Calculated mean nearest-neighbour distance and surface energy of films with (100) faces that contain oxygen

The following table collects mean nearest-neighbour distance and surface energy for 14 films with (100) faces that contain oxygen. These are calculated values, obtained with SevenNet-0 using SevenNet.

```
crystal            crystal structure    film  mean nearest-neighbour distance (Å)  surface energy (J/m²)
Mg2Ti3O8(100)                   C2/m   9.7 Å                               1.8877                   0.67
MgZn4O5(100)                    C2/m  13.0 Å                               2.0365                   1.61
Sr2ZnCu2S2O2(100)             I4/mmm   4.0 Å                               2.2300                   0.61
PtIrO4(100)                  P-42_1m   6.9 Å                               1.9566                   0.93
TiO2(100)                   I4_1/amd   5.7 Å                               1.8647                   0.58
Nb2O5(100)                      C2/m   6.5 Å                               1.8881                   0.63
HfO2(100)                     Pca2_1   7.8 Å                               2.0033                   1.13
TiGeO4(100)                     Cmmm  12.8 Å                               1.8663                   0.46
KLaC2O6(100)                  Pmn2_1   7.7 Å                               1.5331                   0.64
LaInO(100)                    P4/nmm   8.1 Å                               2.5213                   0.55
SnO2(100)                   P4_2/nmc  10.8 Å                               2.0823                   0.78
Ca4Bi2O(100)                  I4/mmm   4.7 Å                               2.6537                   0.51
KLaTi2O6(100)                  I-42m   5.5 Å                               1.9907                   0.53
Al2O3(100)                      C2/m   5.8 Å                               1.7983                   0.55
```

The mean nearest-neighbour distance of Ca4Bi2O(100), 2.6537 Å, is the largest in the table, while that of KLaC2O6(100), 1.5331 Å, is the smallest. For these crystals the mean nearest-neighbour distance does not follow the surface energy in any clear way.